### Values of effective hole mass, formation energy and band gap for crystals that contain sodium

Below are 9 crystals that contain sodium with their effective hole mass, formation energy and band gap. The values come from calculations with PBE, run in VASP. Unlike the other values, the mean atomic mass follows directly from the formula.

```json
[
  {"crystal": "NaSc2NbO6 (P4mm)", "hole mass (mₑ)": 1.7, "mean atomic mass (u)": 30.2, "formation energy (eV/atom)": -2.808, "band gap (eV)": 1.873},
  {"crystal": "NaLiS2 (P-6m2)", "hole mass (mₑ)": 1.6, "mean atomic mass (u)": 23.5, "formation energy (eV/atom)": -0.852, "band gap (eV)": 1.172},
  {"crystal": "NaLiSeS (P3m1)", "hole mass (mₑ)": 1.3, "mean atomic mass (u)": 35.2, "formation energy (eV/atom)": -0.830, "band gap (eV)": 0.650},
  {"crystal": "NaAgBrCl (R3m)", "hole mass (mₑ)": 1.3, "mean atomic mass (u)": 61.6, "formation energy (eV/atom)": -1.069, "band gap (eV)": 2.210},
  {"crystal": "NaLiSi2 (C2/c)", "hole mass (mₑ)": 1.0, "mean atomic mass (u)": 21.5, "formation energy (eV/atom)": 0.246, "band gap (eV)": 0.549},
  {"crystal": "NaAg4Br5 (C2/m)", "hole mass (mₑ)": 0.8, "mean atomic mass (u)": 85.4, "formation energy (eV/atom)": -0.637, "band gap (eV)": 1.085},
  {"crystal": "NaTlI2 (P4/mmm)", "hole mass (mₑ)": 0.7, "mean atomic mass (u)": 120.3, "formation energy (eV/atom)": -0.966, "band gap (eV)": 2.186},
  {"crystal": "NaSb (P2_1/c)", "hole mass (mₑ)": 0.6, "mean atomic mass (u)": 72.4, "formation energy (eV/atom)": -0.330, "band gap (eV)": 0.360},
  {"crystal": "NaAu7O4 (C2/m)", "hole mass (mₑ)": 0.5, "mean atomic mass (u)": 122.1, "formation energy (eV/atom)": -0.168, "band gap (eV)": 0.567}
]
```

In general, the larger the effective hole mass, the lower the mean atomic mass. Not every pair fits. For NaSc2NbO6 the effective hole mass is 1.7 mₑ, for NaLiSi2 it is 1.0 mₑ, so NaSc2NbO6 has the larger effective hole mass. Its mean atomic mass, 30.2 u, is still higher than that of NaLiSi2, 21.5 u. NaSc2NbO6 has the largest effective hole mass in the table, 1.7 mₑ. NaAu7O4 has the smallest effective hole mass, 0.5 mₑ. Band gaps from PBE are usually smaller than measured ones.